**Crystals of the WC type: density, lattice parameter c and volume per atom**

Listed below are the density, lattice parameter c and volume per atom of 19 crystals of the WC type, as calculated with EAM in LAMMPS 22 Jul 2025.

```
crystal  density (g/cm³)  c (Å)  volume per atom (Å³)
ZrAl                 4.7   5.00                 21.10
ZrTi                 5.7   4.92                 20.41
MgTi                 3.1   5.19                 19.54
TiAu                11.4   4.79                 17.87
TiTa                10.7   4.82                 17.70
TiAg                 7.3   4.84                 17.67
AgAu                15.0   4.79                 16.85
AuPd                15.8   4.63                 15.90
AgPd                11.3   4.66                 15.77
TiNi                 6.1   4.28                 14.50
TaCu                14.2   4.36                 14.31
CoAg                 9.7   4.43                 14.28
TaCo                14.3   4.26                 13.92
FePd                10.1   4.34                 13.31
AlCu                 5.8   4.15                 12.85
CoPt                16.6   4.13                 12.69
NiPt                16.8   4.13                 12.51
NiCu                 8.8   4.22                 11.52
CoCu                 8.9   4.18                 11.49
```

Of the entries, 6 contain titanium. Their mean lattice parameter c is 4.81 Å, while the remaining crystals average 4.41 Å. Across the table, a larger lattice parameter c is mostly found in crystals whose volume per atom is larger.

Against this tendency, CoPt has a larger volume per atom than CoCu (12.69 Å³ against 11.49 Å³) but a smaller lattice parameter c (4.13 Å against 4.18 Å). TiAu and TiAg form a further exception. The volume per atom of TiAu, 17.87 Å³, is larger than the 17.67 Å³ of TiAg, whereas the lattice parameter c of TiAu, 4.79 Å, is smaller than the 4.84 Å of TiAg.